### Surface energy, electron affinity and band gap of films with (110) faces

The values below are calculated, not measured. They give the surface energy, electron affinity and band gap of 9 films with (110) faces, from PBEsol runs in Quantum ESPRESSO.

| crystal | crystal structure | film | surface energy (J/m²) | electron affinity (eV) | band gap (eV) |
|---|---|---|---|---|---|
| GaSb(110) | zinc blende | 8.6 Å | 0.6 | 4.04 | 0.500 |
| Mg2Sn(110) | antifluorite | 4.8 Å | 0.6 | 3.29 | 0.546 |
| InSb(110) | zinc blende | 11.6 Å | 0.4 | 3.96 | 0.555 |
| SnS(110) | Pnma | 3.8 Å | 0.3 | 4.29 | 0.864 |
| ZnO(110) | zinc blende | 6.4 Å | 1.0 | 4.68 | 1.357 |
| BaO(110) | rock salt | 7.8 Å | 0.7 | 1.06 | 1.727 |
| MgS(110) | rock salt | 7.3 Å | 1.0 | 3.43 | 1.806 |
| NbGaO4(110) | C2/m | 3.6 Å | 0.7 | 4.10 | 3.459 |
| RbBr(110) | CsCl type | 17.3 Å | 0.2 | 1.55 | 3.716 |

We see no clear link between the band gap and the electron affinity in these data. The band gap ranges from 0.500 eV for GaSb(110) to 3.716 eV for RbBr(110).